## Crystals that contain barium: band gaps

For 8 crystals that contain barium, the table gives the band gaps obtained from PBE+D3 calculations in CP2K 2026.2. Structures used here come from an earlier relaxation with PBEsol. Mean atomic masses in the table follow directly from the formulas and are not results of the calculations.

```
crystal,structure,band gap (eV),mean atomic mass (u)
BaSrBi,Imm2,0.000,145
BaSr,CsCl type,0.000,112
BaI2,Pnma,3.577,130
BaCl2,Pnma,4.993,69
BaSrLi2F6,P4/mmm,6.785,35
BaSr3,Fm-3m,0.000,100
BaSrLi2Cl6,P4/mmm,4.490,45
BaSb2,C2/m,0.000,127
```

The band gap and the mean atomic mass tend to move in opposite directions: crystals with a larger band gap mostly show a lower mean atomic mass. Compare BaI2 and BaSr3. Although the band gap of BaI2 is larger (3.577 eV against 0.000 eV), its mean atomic mass (130 u) is higher than the 100 u of BaSr3.

Measured band gaps are usually larger than those calculated with PBE+D3.